The following table covers 12 crystals of three elements and gives their quasiparticle mass enhancement and maximum instantaneous d-shell moment as calculated with PBEsol+DMFT in w2dynamics 1.1.5 on the bands of Quantum ESPRESSO 7.5. We relax all structures with PBEsol before these calculations. DMFT describes the paramagnet at 600 K.

```json
[
  {"crystal": "HfPdSi (Pnma)", "mass enhancement": 1.0, "max. instantaneous moment of a d shell (μB)": 0.802},
  {"crystal": "SmCuO3 (cubic perovskite)", "mass enhancement": 1.3, "max. instantaneous moment of a d shell (μB)": 0.947},
  {"crystal": "MgNi5Te6 (P-31m)", "mass enhancement": 1.4, "max. instantaneous moment of a d shell (μB)": 0.991},
  {"crystal": "Al2GaCo3 (P4/mmm)", "mass enhancement": 1.4, "max. instantaneous moment of a d shell (μB)": 1.342},
  {"crystal": "Ta3Nb2N5 (P-6m2)", "mass enhancement": 1.0, "max. instantaneous moment of a d shell (μB)": 1.569},
  {"crystal": "TiAl10W (P312)", "mass enhancement": 1.2, "max. instantaneous moment of a d shell (μB)": 1.694},
  {"crystal": "Co3Ni2Pt (I4_1/amd)", "mass enhancement": 2.7, "max. instantaneous moment of a d shell (μB)": 1.720},
  {"crystal": "PtIrMo6 (Pm-3)", "mass enhancement": 1.1, "max. instantaneous moment of a d shell (μB)": 1.770},
  {"crystal": "CoNiPt4 (P4/nmm)", "mass enhancement": 2.1, "max. instantaneous moment of a d shell (μB)": 1.799},
  {"crystal": "FeRh2Se4 (P-1)", "mass enhancement": 2.6, "max. instantaneous moment of a d shell (μB)": 2.028},
  {"crystal": "Fe6Ge2C (P-62m)", "mass enhancement": 3.3, "max. instantaneous moment of a d shell (μB)": 2.139},
  {"crystal": "CsFeSb (P4/nmm)", "mass enhancement": 3.1, "max. instantaneous moment of a d shell (μB)": 2.292}
]
```

In general, where the maximum instantaneous d-shell moment is larger, the quasiparticle mass enhancement is larger too. One exception is PtIrMo6 compared with MgNi5Te6. Its maximum instantaneous d-shell moment is larger (1.770 μB against 0.991 μB), while its quasiparticle mass enhancement is smaller (1.1 against 1.4).

Another exception involves Ta3Nb2N5 and SmCuO3. Ta3Nb2N5 shows the larger maximum instantaneous d-shell moment, 1.569 μB versus 0.947 μB, but its quasiparticle mass enhancement of 1.0 is smaller than the 1.3 of SmCuO3. Averaged over the 3 crystals that contain iron, the maximum instantaneous d-shell moment is 2.153 μB. The other crystals average 1.404 μB. Similar maximum instantaneous d-shell moments, 1.770 μB for PtIrMo6 and 1.799 μB for CoNiPt4, go with distinct quasiparticle mass enhancements, 1.1 and 2.1.